The table below lists the minimum optical phonon frequency and formation energy of 16 crystals that contain vanadium, all calculated with PBEsol in the unnamed code.

| crystal | min. optical phonon at Γ (cm⁻¹) | formation energy (eV/atom) |
|---|---|---|
| V2F (Fmmm) | 160.46 | -0.915 |
| TiTaVAl5 (P4/mmm) | 143.40 | -0.308 |
| VRh3 (Cu3Au type) | 133.97 | -0.397 |
| Ti3VO8 (Cm) | 129.10 | -2.932 |
| Nb5V2 (C2/m) | 128.25 | 0.056 |
| V3Ni2 (I4/mmm) | 116.38 | -0.174 |
| V3Pt (Pm-3n) | 92.64 | -0.453 |
| VAgS3 (R3c) | 72.88 | -0.439 |
| TiVSiGe (Pm) | 70.87 | -0.415 |
| V2O5 (Pmmn) | 63.02 | -2.324 |
| V3Al (Pm-3n) | 40.17 | -0.128 |
| VW3N4 (P3m1) | 33.86 | -0.406 |
| TiVSiGe (Cmm2) | 21.90 | -0.410 |
| VBC2 (P6_3mc) | -54.14 | 0.418 |
| V2MoO8 (Cmm2) | -121.29 | -2.168 |
| BiVO4 (Cmmm) | -415.09 | -1.686 |

The highest minimum optical phonon frequency in the table belongs to V2F (160.46 cm⁻¹), the lowest to BiVO4 (-415.09 cm⁻¹). The minimum optical phonon frequency and the formation energy do not appear to be related in any clear way for these crystals. In minimum optical phonon frequency, Ti3VO8 and Nb5V2 are almost alike, at 129.10 cm⁻¹ and 128.25 cm⁻¹. In formation energy they are not: Ti3VO8 has -2.932 eV/atom, Nb5V2 has 0.056 eV/atom. Where a frequency in the table carries a minus sign, the frequency is in fact imaginary. This indicates that the crystal is not stable in the structure used for the calculation.